**Table of band gap and electron affinity: films that contain aluminium**

The table below lists the band gap and electron affinity of 12 films that contain aluminium, all calculated with PBE0@PBE in GPAW 26.7.0. Structure relaxation was done in an earlier step, using PBEsol.

| crystal | crystal structure | film | band gap (eV) | electron affinity (eV) |
|---|---|---|---|---|
| Al3GaP4(010) | Cm | 5.8 Å | 2.60 | 4.0 |
| Al2InAsP2(11-20) | P3m1 | 4.0 Å | 3.41 | 3.1 |
| AlGaIn2As3P(010) | Cm | 10.3 Å | 2.14 | 3.7 |
| Al3GaO6(11-20) | R-3 | 4.8 Å | 5.43 | 3.2 |
| LiAlO2(001) | P4_12_12 | 11.0 Å | 6.32 | 1.7 |
| AlGa2Sb3(010) | Imm2 | 19.5 Å | 1.72 | 3.5 |
| AlTlAsP(11-20) | P3m1 | 6.2 Å | 2.02 | 4.1 |
| TaAlO4(001) | C2/m | 6.2 Å | 6.97 | 1.5 |
| AlGaInN3(100) | P2_1 | 9.8 Å | 3.20 | 3.5 |
| Al2GaBSb2As2(010) | Cm | 10.0 Å | 1.91 | 3.8 |
| Li4TaAlO6(010) | Amm2 | 10.3 Å | 5.95 | 0.8 |
| Al2O3(11-20) | R-3 | 4.8 Å | 6.02 | 2.7 |

The electron affinity spans from 0.8 eV for Li4TaAlO6(010) up to 4.1 eV for AlTlAsP(11-20). Looking at band gap and electron affinity side by side, most crystals with a larger band gap show a smaller electron affinity. The trend does not hold for Al3GaP4(010) and AlGa2Sb3(010). Al3GaP4(010) has a larger band gap than AlGa2Sb3(010) (2.60 eV and 1.72 eV). Its electron affinity of 4.0 eV is still larger than the 3.5 eV of AlGa2Sb3(010). Li4TaAlO6(010) and Al2O3(11-20) have nearly the same band gap (5.95 eV and 6.02 eV), but their electron affinities clearly differ: 0.8 eV against 2.7 eV. The mean electron affinity is 2.0 eV for the 5 crystals that contain oxygen and 3.7 eV for all the others.